Calculated effective electron mass and minimum direct gap of crystals that contain oxygen

For 19 crystals that contain oxygen, the effective electron mass and minimum direct gap were calculated with WC, using FLEUR, and the results are collected in the table. Structural relaxation was not part of these runs. It had been done before, with PBE. No calculation enters the mean atomic mass, which follows from the composition given by each formula.

```
crystal           structure  mean atomic mass (u)  electron mass (mₑ)  minimum direct gap (eV)
SrHfO3     cubic perovskite                    63               0.473                    3.901
Si3GeO8                Cmmm                    24               0.402                    3.502
Li2TaSbO6               R-3                    41               0.636                    3.261
LaScO3                P-3m1                    46               1.708                    2.963
Li2TaNbO6               R-3                    38               0.619                    2.924
La2AlBiO6               R-3                    61               0.871                    2.304
CaTiO3     cubic perovskite                    27               0.531                    2.293
SrTiO3     cubic perovskite                    37               0.582                    2.147
CaSn2PbO6            P4/mmm                    58               0.220                    2.049
Zr2Pb3O7             I4/mmm                    76               0.408                    2.025
Si3CO8                 Cmmm                    19               0.515                    1.962
AlGaIn2O6             P-6m2                    42               0.216                    1.849
MgZnO2                P-4m2                    30               0.252                    1.801
Cs2Ga2SO3              R-3m                    61               0.217                    1.800
SrSn2PbO6            P4/mmm                    63               0.208                    1.788
LiLaSn2O6             Fm-3m                    48               0.203                    1.299
YBiTeO2                I4mm                    91               0.173                    1.294
Ge3SnO8                Cmmm                    39               0.179                    0.767
Mg3SO2                P-3m1                    23               0.273                    0.414
```

Crystals with a larger minimum direct gap tend to have a larger effective electron mass as well. The tendency does not hold for SrHfO3 compared with La2AlBiO6. With 3.901 eV its minimum direct gap is larger than the 2.304 eV of La2AlBiO6, while its effective electron mass of 0.473 mₑ is smaller than 0.871 mₑ. Splitting the table into the 3 crystals that contain lanthanum and the rest gives mean effective electron mass values of 0.927 mₑ and 0.369 mₑ.